## Point defects in crystals that contain silicon, calculated change in volume per atom and gap between filled and empty levels

Below are the change in volume per atom and gap between filled and empty levels of 6 point defects in crystals that contain silicon. The values come from HSEsol calculations done in the unnamed code, not from measurement.

| crystal | crystal structure | defect | change in volume (%) | gap between filled and empty levels (eV) |
|---|---|---|---|---|
| SiO2 | Ibam | H-doped, cell of 54 atoms | 3.779 | 2.7 |
| SiC | R3m | 3.12% Se | 2.195 | 0.7 |
| Si | Cmcm | Co-doped, cell of 60 atoms | -0.259 | 0.5 |
| Ag2HgSiS4 | I-42m | Ga-doped, cell of 32 atoms | -0.488 | 0.0 |
| BaSi2 | Pnma | 3.12% F | -0.583 | 0.7 |
| Y2Si2O7 | C2/m | 16.7% Sc | -2.309 | 6.6 |

The gap between filled and empty levels ranges from 0.0 eV for Ga-doped Ag2HgSiS4 to 6.6 eV for Y2Si2O7 with 16.7% Sc. In this table, the change in volume per atom and the gap between filled and empty levels show no clear relation.